We calculated the volumes per atom of 9 crystals of four elements with PBEsol, using Quantum ESPRESSO, and collected the results in the table below. The mean atomic mass needs no calculation of this kind, since the formula fixes it.

| crystal | structure | mean atomic mass (u) | volume per atom (Å³) |
|---|---|---|---|
| GaIn3SbAs3 | Pmm2 | 95 | 28.16 |
| In4SbAs2N | Cm | 93 | 25.83 |
| Sc12MnCoTe4 | P-62m | 65 | 20.86 |
| CsCuSnN2 | P-4m2 | 69 | 19.47 |
| Hf2Ti2ZnAu | Cm | 119 | 17.73 |
| Sr2HfNbO6 | P4/mmm | 54 | 13.37 |
| TiCrAlC | P3m1 | 35 | 12.06 |
| YSc3GaN5 | Cmcm | 36 | 11.57 |
| ZrTiVN3 | P3m1 | 39 | 9.82 |

There is a tendency for a larger volume per atom to come with a higher mean atomic mass, with some exceptions. The trend does not hold for In4SbAs2N and Hf2Ti2ZnAu. The volume per atom is 25.83 Å³ for In4SbAs2N and 17.73 Å³ for Hf2Ti2ZnAu, while the mean atomic mass is 93 u for In4SbAs2N, which is lower than the 119 u of Hf2Ti2ZnAu. Of all the crystals listed, GaIn3SbAs3 has the largest volume per atom at 28.16 Å³, while ZrTiVN3 has the smallest at 9.82 Å³. On average, the volume per atom is 13.20 Å³ for the 3 crystals that contain titanium and 19.88 Å³ for all others. These results do not tell us which of the crystals can be made. Some of them exist only on paper.